**Computed effective hole mass and band gap of crystals of three elements**

In the following table you will find 6 crystals of three elements together with their effective hole mass and band gap. All of these numbers were calculated with HSEsol in VASP.

```
crystal	hole mass (mₑ)	band gap (eV)
CsNa2Sb (Heusler)	0.2	1.195
GaAuS2 (I-42d)	0.3	1.012
CsNa2P (Heusler)	0.3	1.531
ZnBeTe2 (Pmc2_1)	0.3	2.306
LiGaS2 (I-42d)	0.6	4.262
YGaO3 (R3c)	2.2	5.816
```

Of all the crystals here, YGaO3 has the largest effective hole mass (2.2 mₑ), while CsNa2Sb has the smallest (0.2 mₑ). Crystals with a larger effective hole mass mostly have a larger band gap as well. Compare GaAuS2 with CsNa2Sb. Although GaAuS2 has the larger effective hole mass, 0.3 mₑ against 0.2 mₑ, its band gap of 1.012 eV is smaller than that of CsNa2Sb, 1.195 eV. Averaged over the 3 crystals that contain gallium, the effective hole mass is 1.0 mₑ, compared with 0.3 mₑ for the remaining crystals.